# Computed band gaps of crystals of space group P4/nmm

We calculate the band gaps of 15 crystals of space group P4/nmm with G0W0@PBE in VASP and collect the values in the table below. The structures come from a prior relaxation with PBE. Unlike the other columns, the mean atomic mass follows directly from the formula.

| crystal | mean atomic mass (u) | band gap (eV) |
|---|---|---|
| CaClF | 32 | 8.7 |
| NaMgAs | 41 | 1.7 |
| ZrSO | 46 | 1.6 |
| SrZnNF | 47 | 1.9 |
| YClO | 47 | 6.8 |
| SrClF | 47 | 8.6 |
| BaZnNF | 59 | 2.3 |
| SrBrF | 62 | 7.4 |
| LaCuSO | 63 | 2.5 |
| LaZnPO | 63 | 1.4 |
| BaClF | 64 | 8.0 |
| LaAgSO | 74 | 2.1 |
| BaBrF | 79 | 7.3 |
| PbClF | 87 | 4.8 |
| SrIBr | 98 | 4.8 |

CaClF has the largest band gap in the table, 8.7 eV, and LaZnPO the smallest, 1.4 eV. Knowing the mean atomic mass tells us little about the band gap here. CaClF 8.7 eV, SrClF 8.6 eV, BaClF 8.0 eV: each step moves one element down its group, and each step lowers the band gap. SrBrF and LaZnPO have nearly the same mean atomic mass (62 u and 63 u) but clearly different band gaps (7.4 eV and 1.4 eV). Of the crystals, 5 contain chlorine. Their mean band gap is 7.4 eV, compared with 3.3 eV for the rest.